Crystals of space group Cm: band gap, lattice parameter c and formation energy

We calculated the band gap, lattice parameter c and formation energy of 6 crystals of space group Cm with vdW-DF-cx, using VASP. The values are collected below.

\begin{tabular}{lrrr}
\hline
crystal & band gap (eV) & c (Å) & formation energy (eV/atom) \\
\hline
Si5Ge6Pb & 0.0 & 8.07 & 0.12 \\
ZrSi5Ge6 & 0.0 & 7.64 & 0.09 \\
HfSi5Ge6 & 0.0 & 7.62 & 0.12 \\
Si5Ge6Sn & 0.2 & 8.03 & 0.06 \\
Na4Se5S & 0.6 & 6.91 & -0.67 \\
Na4SeS5 & 1.0 & 6.76 & -0.78 \\
\hline
\end{tabular}

There is a general tendency for the formation energy to be lower in crystals where the band gap is larger.